# Band gaps of crystals that contain lanthanum

The values in the following table, the band gaps of 12 crystals that contain lanthanum, were obtained from TPSS calculations in Quantum ESPRESSO 7.5. All structures had been relaxed with PBEsol before the properties were calculated with a different method. The mean atomic mass in the table is not a result of the calculations but follows directly from the formula.

```
crystal,structure,mean atomic mass (u),band gap (eV)
LaH2,rutile,47,0.00
LaIr2,cubic Laves,174,0.00
LaH2,fluorite,47,0.00
La2CuPdSi4,Amm2,70,0.00
KLaTi2O6,Amm2,37,2.11
NaLaTi2O6,P4/mmm,35,2.21
KLaS2,R-3m,61,2.76
La2Ti2O7,Cmc2_1,44,3.04
LaYAl2O6,P4/mmm,38,3.26
KLaHf2O6,Amm2,63,3.77
La3ScO6,R3,56,4.03
LaYO3,P3m1,55,4.25
```

The mean atomic mass does not follow the band gap in any clear way here. The mean band gap is 3.24 eV for the 7 crystals that contain oxygen and 0.55 eV for those that do not.